**Crystals that contain cadmium: calculated effective hole mass, effective electron mass and density**

Calculations were carried out with SIESTA at the LDA level for 13 crystals that contain cadmium. The effective hole mass, effective electron mass and density obtained are listed below. Calculations of this kind do not establish that every crystal listed can be made. Some of them exist only on paper.

| crystal | structure | hole mass (mₑ) | electron mass (mₑ) | density (g/cm³) |
|---|---|---|---|---|
| Cd5Te4Se | I-4 | 0.1 | 0.1 | 5.9 |
| Zn3Cd3Te5Se | P3m1 | 0.2 | 0.1 | 5.8 |
| MgZn3Cd3Se7 | R3m | 0.2 | 0.1 | 5.3 |
| Cd5Se2S3 | R3m | 0.3 | 0.1 | 5.3 |
| AlCd2AgSe4 | I-42m | 0.3 | 0.1 | 5.5 |
| CdZnS2 | R3m | 0.3 | 0.1 | 4.7 |
| Mg2CdSe2S | Cmc2_1 | 0.5 | 0.2 | 3.9 |
| ZnAlCdAgS4 | I-4 | 0.5 | 0.2 | 4.4 |
| Mg5CdSe4S2 | Cm | 0.6 | 0.2 | 3.4 |
| Mg2ZnCdS4 | Cm | 0.5 | 0.2 | 3.4 |
| Mg2ZnCdS3O | Pm | 0.6 | 0.2 | 3.7 |
| Mg4CdSe2S3 | R3m | 0.6 | 0.2 | 3.2 |
| Mg3CdO4 | Cm | 2.2 | 0.3 | 4.3 |

A higher density is, in most cases, accompanied by a smaller effective hole mass. Mg3CdO4 goes against this: its density is higher than that of Mg2ZnCdS4 (4.3 g/cm³ against 3.4 g/cm³), yet its effective hole mass is larger (2.2 mₑ against 0.5 mₑ). Averaged over the 7 crystals that contain magnesium, the density is 3.9 g/cm³. For the remaining crystals, the average is 5.3 g/cm³. Among the crystals listed, the density is highest for Cd5Te4Se, at 5.9 g/cm³, and lowest for Mg4CdSe2S3, at 3.2 g/cm³.